Here we have 13 crystals that contain hafnium. Their band gap and effective hole mass were computed with rSCAN, using VASP 6.6.1.

\begin{tabular}{lrrr}
\hline
crystal & structure & band gap (eV) & hole mass (mₑ) \\
\hline
HfGeO4 & I-4m2 & 3.660 & 3.4 \\
HfTiO4 & Pmmm & 2.260 & 2.1 \\
HfO2 & rutile & 4.525 & 1.9 \\
Hf2GeSnO8 & Cmm2 & 3.219 & 1.8 \\
HfGeO4 & Cmmm & 2.234 & 1.7 \\
HfSi3O8 & C2/m & 4.107 & 1.5 \\
HfO2 & Pnma & 3.942 & 1.1 \\
HfSiC2 & P3m1 & 1.525 & 1.0 \\
Hf2SnPb3O9 & Amm2 & 3.237 & 0.8 \\
Zr2HfO6 & P-3m1 & 3.934 & 0.7 \\
HfSnPb2O6 & P4mm & 2.853 & 0.7 \\
HfTiPb2O6 & R3m & 2.881 & 0.6 \\
HfTiPb2O6 & P4mm & 2.751 & 0.5 \\
\hline
\end{tabular}

Sorting the table by effective hole mass does not bring the band gap into any clear order. At one end of the band gap range we find HfO2 (rutile) with 4.525 eV, and at the other end HfSiC2 with 1.525 eV. These calculations say nothing about whether every crystal here can actually be made. Some are known only on paper.